**Table of volume per atom, minimum direct gap and density for crystals that contain tellurium**

Below are 11 crystals that contain tellurium with their volume per atom, minimum direct gap and density. The values come from calculations with PBEsol, run in SIESTA.

```
crystal    structure  volume per atom (Å³)  minimum direct gap (eV)  density (g/cm³)
Sr2TeSe         R-3m                 32.75                      2.6             4.84
Rb2TeBr6       Fm-3m                 34.43                      2.0             4.17
Mg4Te3Se         R3m                 32.07                      2.0             3.62
MgTe          P6_422                 29.93                      1.6             4.21
Mg2TeS          P3m1                 28.09                      1.5             3.08
Mg2TeSe        P-6m2                 23.52                      1.4             4.50
KInTe2        I4/mcm                 33.41                      1.0             5.08
Cu3TeS3Cl        R3m                 19.72                      0.8             4.73
ZnCd2Te3        P3m1                 32.80                      0.7             5.68
Pb6Te5Se        P2/m                 33.02                      0.5             8.22
AgInTe2        I-42d                 33.20                      0.2             5.98
```

- The minimum direct gap ranges from 0.2 eV for AgInTe2 to 2.6 eV for Sr2TeSe.
- The minimum direct gap and the density tend to run opposite. A larger minimum direct gap usually comes with a lower density.
- An exception is Sr2TeSe. It has a larger minimum direct gap than Mg2TeS (2.6 eV and 1.5 eV), yet a higher density (4.84 g/cm³ and 3.08 g/cm³).